We calculated the volume per atom and density of 15 crystals of three elements. The method was PW91, and the program was VASP. The results are in the table. The mean atomic mass in the table followed directly from each formula.

```json
[
  {"crystal": "Si3GeO8 (P2/m)", "mean atomic mass (u)": 23.74, "volume per atom (Å³)": 8.4, "density (g/cm³)": 4.670},
  {"crystal": "Li2ZrF6 (P-31m)", "mean atomic mass (u)": 24.34, "volume per atom (Å³)": 11.5, "density (g/cm³)": 3.518},
  {"crystal": "MoS2O9 (Cmmm)", "mean atomic mass (u)": 25.34, "volume per atom (Å³)": 11.7, "density (g/cm³)": 3.584},
  {"crystal": "Li2CN2 (I4/mmm)", "mean atomic mass (u)": 10.78, "volume per atom (Å³)": 11.9, "density (g/cm³)": 1.503},
  {"crystal": "KNbO3 (Amm2)", "mean atomic mass (u)": 36.00, "volume per atom (Å³)": 13.7, "density (g/cm³)": 4.379},
  {"crystal": "HfAl8Co4 (I4/mmm)", "mean atomic mass (u)": 48.47, "volume per atom (Å³)": 13.8, "density (g/cm³)": 5.836},
  {"crystal": "ZnAgPt2 (P4/mmm)", "mean atomic mass (u)": 140.85, "volume per atom (Å³)": 15.8, "density (g/cm³)": 14.842},
  {"crystal": "LaNi2Si2 (I4/mmm)", "mean atomic mass (u)": 62.49, "volume per atom (Å³)": 16.5, "density (g/cm³)": 6.296},
  {"crystal": "NaCrSe2 (R-3m)", "mean atomic mass (u)": 58.23, "volume per atom (Å³)": 21.0, "density (g/cm³)": 4.595},
  {"crystal": "Si3Ge4Pb (P-4m2)", "mean atomic mass (u)": 72.75, "volume per atom (Å³)": 24.6, "density (g/cm³)": 4.910},
  {"crystal": "SiGeSn2 (C2/m)", "mean atomic mass (u)": 84.53, "volume per atom (Å³)": 28.7, "density (g/cm³)": 4.887},
  {"crystal": "SnPb2Se3 (P-3m1)", "mean atomic mass (u)": 128.34, "volume per atom (Å³)": 29.2, "density (g/cm³)": 7.303},
  {"crystal": "NaTl2Bi (Heusler)", "mean atomic mass (u)": 160.18, "volume per atom (Å³)": 31.1, "density (g/cm³)": 8.562},
  {"crystal": "GeBi2Te4 (I-4m2)", "mean atomic mass (u)": 143.00, "volume per atom (Å³)": 34.3, "density (g/cm³)": 6.920},
  {"crystal": "Cs4PbI6 (R-3c)", "mean atomic mass (u)": 136.39, "volume per atom (Å³)": 54.4, "density (g/cm³)": 4.165}
]
```

A larger volume per atom generally went with a higher mean atomic mass. This was a tendency, not a strict rule. Compare Si3Ge4Pb with ZnAgPt2. The volume per atom of Si3Ge4Pb was 24.6 Å³, that of ZnAgPt2 was 15.8 Å³. The mean atomic mass came to 72.75 u and 140.85 u. So the mean atomic mass of Si3Ge4Pb was lower, against the tendency. Li2CN2 was another exception. Its volume per atom was larger than that of Li2ZrF6 (11.9 Å³ against 11.5 Å³). Yet its mean atomic mass was lower than that of Li2ZrF6 (10.78 u against 24.34 u). Of all the crystals, Cs4PbI6 reached the largest volume per atom: 54.4 Å³. Si3GeO8 had the smallest volume per atom: 8.4 Å³. The mean volume per atom was 36.1 Å³ for the 3 crystals that contain lead. It was 18.2 Å³ for all other crystals.